# Calculated work function and maximum atomic spin moment of films with (11-20) faces

Using SIESTA at the LDA level, the work function and maximum atomic spin moment were computed for 13 films with (11-20) faces, and the table below reports them. These calculations start from structures relaxed in a preceding step with PBEsol.

```
crystal        crystal structure   film  work function (eV)  max. spin moment of an atom (μB)
CrAgS2(11-20)                R3m  5.2 Å                5.09                               3.1
FePd(11-20)                 R-3m  5.4 Å                4.62                               3.1
FeCoNi(11-20)               P3m1  4.9 Å                4.29                               3.0
KCrS2(11-20)                R-3m  3.6 Å                3.23                               3.0
NaCrS2(11-20)              P-3m1  5.3 Å                4.05                               2.7
ZnCoSO(11-20)               P3m1  3.4 Å                4.97                               2.2
CoPt(11-20)                 R-3m  8.0 Å                5.04                               2.0
CoRh(11-20)              WC type  5.2 Å                4.61                               2.0
CoAg(11-20)              WC type  5.3 Å                4.39                               1.7
CoPtO2(11-20)               R-3m  8.4 Å                4.81                               1.5
CoRu(11-20)                 R-3m  6.4 Å                4.58                               1.4
AlCo(11-20)              WC type  4.1 Å                4.09                               1.0
NiPt(11-20)                 R-3m  5.4 Å                5.05                               0.9
```

Within this set of crystals, the maximum atomic spin moment does not depend on the work function in any evident manner. The 3 crystals that contain chromium have a mean maximum atomic spin moment of 2.9 μB, while the remaining crystals average 1.9 μB. For CrAgS2(11-20) and CoPt(11-20), the work function is almost equal, at 5.09 eV and 5.04 eV, whereas the maximum atomic spin moment is clearly different, at 3.1 μB and 2.0 μB.